Here are the band gap and effective electron mass I got for 13 crystals that contain yttrium. All values were calculated in SIESTA with revPBE. I used structures that had been relaxed beforehand with PBEsol.

| crystal | band gap (eV) | electron mass (mₑ) |
|---|---|---|
| YSc2AlN4 (Cm) | 0.39 | 0.265 |
| LuYAl2O6 (P4/mmm) | 3.06 | 0.459 |
| YSc4In3N8 (Pm) | 1.21 | 0.400 |
| NaYGe2O6 (P4/mmm) | 0.96 | 0.211 |
| YSc3InN5 (Cmmm) | 0.36 | 0.302 |
| Lu2YAlO6 (I4/m) | 3.09 | 0.372 |
| YGa4InN6 (Cm) | 1.42 | 0.153 |
| Y2AgAuO4 (P-6m2) | 2.53 | 0.736 |
| LaYGa2O6 (P4/mmm) | 3.11 | 0.548 |
| Rb2LuYMg8Sb8 (C2/m) | 0.31 | 0.257 |
| LaYSc2O6 (P4/mmm) | 2.63 | 0.621 |
| YSc3InN5 (Cmcm) | 0.41 | 0.302 |
| LaYAl2O6 (R32) | 4.65 | 1.329 |

LaYAl2O6 had the largest effective electron mass in the table (1.329 mₑ), and YGa4InN6 had the smallest effective electron mass (0.153 mₑ). Crystals with a larger effective electron mass mostly had a larger band gap as well. This did not hold for YSc3InN5 (Cmmm) compared with YGa4InN6. With a larger effective electron mass of 0.302 mₑ against 0.153 mₑ, YSc3InN5 (Cmmm) still had a smaller band gap, 0.36 eV against 1.42 eV.